For 8 point defects in crystals that contain indium, the change in volume per atom and distance to the site's neighbours were calculated with r2SCAN+D3(BJ). The program used was the unnamed code. The table below shows the results.

<table>
<tr><th>crystal</th><th>crystal structure</th><th>defect</th><th>change in volume (%)</th><th>mean distance to neighbours (Å)</th></tr>
<tr><td>InSe</td><td>P-6m2</td><td>25% Y</td><td>4.0</td><td>2.8638</td></tr>
<tr><td>In4As3P</td><td>Cmm2</td><td>16.7% Sn</td><td>2.9</td><td>2.7586</td></tr>
<tr><td>Y2Sc2InN5</td><td>C2/m</td><td>C-doped, cell of 30 atoms</td><td>0.8</td><td>2.3909</td></tr>
<tr><td>Ga2In3As5</td><td>R3m</td><td>Ge-doped, cell of 30 atoms</td><td>-0.4</td><td>2.4832</td></tr>
<tr><td>GaInTeSe</td><td>R3m</td><td>Sb-doped, cell of 28 atoms</td><td>-1.0</td><td>2.6086</td></tr>
<tr><td>GaIn3TeSe3</td><td>P3m1</td><td>16.7% Si</td><td>-1.9</td><td>2.4937</td></tr>
<tr><td>GaIn4SbP4</td><td>R3m</td><td>O-doped, cell of 30 atoms</td><td>-2.4</td><td>2.2372</td></tr>
<tr><td>CuInS2</td><td>I-42d</td><td>C-doped, cell of 32 atoms</td><td>-2.5</td><td>2.0283</td></tr>
</table>

Of all crystals in the table, InSe with 25% Y has the largest distance to the site's neighbours and C-doped CuInS2 the smallest. Crystals with a larger change in volume per atom mostly have a larger distance to the site's neighbours as well. This is a tendency, not a strict rule. C-doped Y2Sc2InN5 and Sb-doped GaInTeSe do not follow this tendency. C-doped Y2Sc2InN5 has the larger change in volume per atom (0.8 % against -1.0 %), but its distance to the site's neighbours is smaller (2.3909 Å against 2.6086 Å). Split the table in two groups. The 3 crystals that contain selenium have a mean distance to the site's neighbours of 2.6554 Å, and all others have a mean of 2.3796 Å.